# Computed electron–phonon coupling constant, basal-plane phonon-limited resistivity at 300 K, density of states near the Fermi level and density for crystals of space group P4/nmm

Listed here are the electron–phonon coupling constant, basal-plane phonon-limited resistivity at 300 K, density of states near the Fermi level and density of 15 crystals of space group P4/nmm. Each value was computed with PBEsol in the unnamed code.

| crystal | electron–phonon coupling λ | basal-plane phonon-limited resistivity at 300 K (μΩ cm) | DOS within 0.2 eV of the Fermi level (states/eV per atom) | density (g/cm³) |
|---|---|---|---|---|
| TaSiSb | 0.152 | 25.59 | 0.2 | 10.24 |
| TiAu | 0.230 | 12.54 | 0.5 | 12.37 |
| TaSiAs | 0.234 | 39.79 | 0.2 | 9.94 |
| ZrAu | 0.249 | 12.65 | 0.5 | 12.38 |
| ZrAg | 0.270 | 14.12 | 0.6 | 8.53 |
| CaNiBN | 0.286 | 30.04 | 0.1 | 4.48 |
| TiRuGe | 0.318 | 32.82 | 0.4 | 7.79 |
| ScHfSn | 0.345 | 32.11 | 0.7 | 8.38 |
| InCu2 | 0.354 | 4.69 | 0.4 | 8.79 |
| ZrCu | 0.378 | 15.70 | 0.6 | 7.63 |
| ScHfSb | 0.393 | 29.40 | 0.8 | 8.63 |
| HfTiSi | 0.441 | 28.34 | 0.8 | 8.42 |
| LaMgBN | 0.499 | 18.57 | 0.3 | 5.07 |
| ZrTiN | 0.962 | 44.63 | 0.8 | 6.25 |
| TiS | 1.107 | 29.67 | 0.9 | 4.49 |

Crystals with a higher density mostly have a smaller electron–phonon coupling constant. An exception is HfTiSi. It has a higher density than CaNiBN (8.42 g/cm³ and 4.48 g/cm³), yet a larger electron–phonon coupling constant (0.441 and 0.286). CaNiBN and TiS have nearly the same density, 4.48 g/cm³ and 4.49 g/cm³. Their electron–phonon coupling constant differs clearly, 0.286 against 1.107.